# Films with (001) faces: work function and density of states near the Fermi level

Listed here are 8 films with (001) faces with their work function and density of states near the Fermi level, all calculated with PBE+SOC using GPAW. The geometries were taken from an earlier relaxation with PBE.

```
crystal,crystal structure,film,work function (eV),DOS within 0.2 eV of the Fermi level (states/eV per atom)
LaSe(001),rock salt,9.2 Å,2.4,0.456
YS(001),rock salt,11.1 Å,2.4,0.519
LaTe(001),rock salt,16.2 Å,2.9,0.664
HfC(001),rock salt,14.0 Å,4.0,0.146
HfSi(001),Pnma,5.2 Å,4.2,0.904
Ta2Au5(001),–,"12 Å, Ta at the surface",4.8,1.214
Rh(001),–,"12 Å, Rh at the surface",5.1,1.533
PtRh2(001),–,"12 Å, Pt at the surface",5.5,1.591
```

The work functions and densities of states near the Fermi level broadly rise together: crystals with a larger work function mostly show a higher density of states near the Fermi level. The tendency does not hold for HfC(001) and YS(001). Here the crystal with the larger work function, HfC(001) (4.0 eV against 2.4 eV), has the lower density of states near the Fermi level (0.146 states/eV per atom against 0.519 states/eV per atom). At 1.591 states/eV per atom, the density of states near the Fermi level of PtRh2(001) is the highest in the table. The density of states near the Fermi level of HfC(001), at 0.146 states/eV per atom, is the lowest.